Computed substitution energy and distance to the site's neighbours for nickel-doped crystals

The table that follows reports the substitution energy and distance to the site's neighbours of 9 nickel-doped crystals, each calculated with r2SCAN+rVV10 in the unnamed plane-wave code.

| crystal | crystal structure | defect | substitution energy (eV) | mean distance to neighbours (Å) |
|---|---|---|---|---|
| CaMnBiAs | I4/mmm | Ni-doped, +3% biaxial strain in the (001) plane, cell of 40 atoms | 1.059 | 2.5218 |
| HgTe | zinc blende | Ni-doped, cell of 32 atoms | 0.689 | 2.5140 |
| Sb2Te3 | R-3m | Ni-doped, cell of 35 atoms | 0.617 | 2.7873 |
| FeSi | CsCl type | Ni-doped, cell of 32 atoms | 0.544 | 2.3843 |
| BaCu2O2 | I4_1/amd | Ni-doped, cell of 30 atoms | 0.431 | 1.8112 |
| Ta2Si | I4/mcm | Ni-doped, cell of 24 atoms | 0.403 | 2.5715 |
| Cu3AsS4 | Pmn2_1 | Ni-doped, cell of 32 atoms | 0.341 | 2.1757 |
| ThAl2 | cubic Laves | Ni-doped, cell of 24 atoms | 0.103 | 2.7212 |
| YGa5Co | P4/mmm | Ni-doped, cell of 28 atoms | -0.228 | 2.4626 |

The values of the substitution energy span from -0.228 eV, found for Ni-doped YGa5Co, to 1.059 eV, found for Ni-doped CaMnBiAs. Within this table, the substitution energy and the distance to the site's neighbours show no clear relation to each other.